Degree of spin polarisation near the Fermi level, net spin moment per atom and transverse speed of sound across a set of crystals that contain aluminium

In the unnamed code, with PBEsol, the degree of spin polarisation near the Fermi level, net spin moment per atom and transverse speed of sound were calculated for 6 crystals that contain aluminium, and the table reports the results.

| crystal | structure | degree of spin polarisation (%) | net moment per atom (μB) | transverse speed of sound (km/s) |
|---|---|---|---|---|
| AlRuN2 | P-4m2 | 58 | 0.14 | 3.5 |
| VAlN2 | P-4m2 | 46 | 0.40 | 3.9 |
| AlFeNiIr | Pmmm | 54 | 0.88 | 2.7 |
| V6AlSn | Pm-3 | 9 | 0.16 | 1.9 |
| YMnAl | P4/nmm | 39 | 0.79 | 2.6 |
| NbAlCo2 | P4/mmm | 2 | 0.37 | 3.6 |

The highest transverse speed of sound in the table belongs to VAlN2 (3.9 km/s), the lowest to V6AlSn (1.9 km/s). No clear link between the degree of spin polarisation near the Fermi level and the transverse speed of sound appears among these crystals.